Computed values of minimum direct gap and volume per atom for crystals of three elements

Values of minimum direct gap and volume per atom are given for 9 crystals of three elements. All were obtained from r2SCAN calculations performed with VASP.

| crystal | structure | minimum direct gap (eV) | volume per atom (Å³) |
|---|---|---|---|
| Na2NiO2 | Immm | 1.68 | 12.119 |
| YPdSb | half-Heusler | 1.16 | 23.711 |
| Li6BiSb | R-3m | 1.65 | 18.017 |
| ZrSeO | P4/nmm | 1.01 | 15.018 |
| B2AsP | Pm | 1.45 | 12.650 |
| ScInN2 | R3m | 1.67 | 15.068 |
| LuTaO4 | P2/c | 4.90 | 11.957 |
| Mg4Ta2O9 | P-3c1 | 4.79 | 10.744 |
| Mg2SnO4 | I-42d | 2.75 | 13.198 |

The volume per atom tends to fall as the minimum direct gap rises across the table. Although Li6BiSb has a larger minimum direct gap than ZrSeO (1.65 eV and 1.01 eV), its volume per atom of 18.017 Å³ is larger than the 15.018 Å³ of ZrSeO. Among the crystals, the 5 that contain oxygen average 12.607 Å³ in volume per atom, against 17.361 Å³ for the remainder.